## Overview of the calculated formation energy, volume per atom and density of crystals of space group I4_1/amd that contain boron

Calculations with MACE-MPA-0, carried out in MACE 0.3.16, provided the formation energy, volume per atom and density of the 12 crystals of space group I4_1/amd that contain boron given in the table. The mean atomic mass is not a calculated quantity. It follows directly from the chemical formula.

```
crystal  formation energy (eV/atom)  mean atomic mass (u)  volume per atom (Å³)  density (g/cm³)
NbBS4                       -0.5566                    39                17.760              3.6
TiB2                        -1.0255                    23                 8.419              4.6
NbBO4                       -2.6547                    28                 9.193              5.0
CrB                         -0.5445                    31                 8.221              6.3
NbB2                        -0.7248                    38                 9.382              6.8
FeB                         -0.3834                    33                 7.785              7.1
MoB2                        -0.3057                    39                 8.684              7.5
TaBO4                       -2.8537                    43                 9.034              7.8
MoB                         -0.5175                    53                10.397              8.5
TaB2                        -0.7149                    68                 9.104             12.3
WB                          -0.3851                    97                10.467             15.4
ReB                         -0.1016                    99                10.082             16.2
```

Of the crystals listed, ReB has the highest density (16.2 g/cm³) and NbBS4 the lowest density (3.6 g/cm³). In general, a higher mean atomic mass is accompanied by a higher density. Counter to this tendency, the density of NbBS4 (3.6 g/cm³) is lower than that of CrB (6.3 g/cm³), even though the mean atomic mass of NbBS4 is higher (39 u vs 31 u). More room is taken up per atom in NbBS4 than in CrB, at 17.760 Å³ and 8.221 Å³ respectively. For this reason NbBS4 is the less dense of the two, although its atoms are heavier. Among the crystals in the table, 3 contain niobium. Their mean density is 5.1 g/cm³, while that of the others is 9.5 g/cm³. A monotonic increase of the density is found down the group in the series CrB 6.3 g/cm³, MoB 8.5 g/cm³, WB 15.4 g/cm³.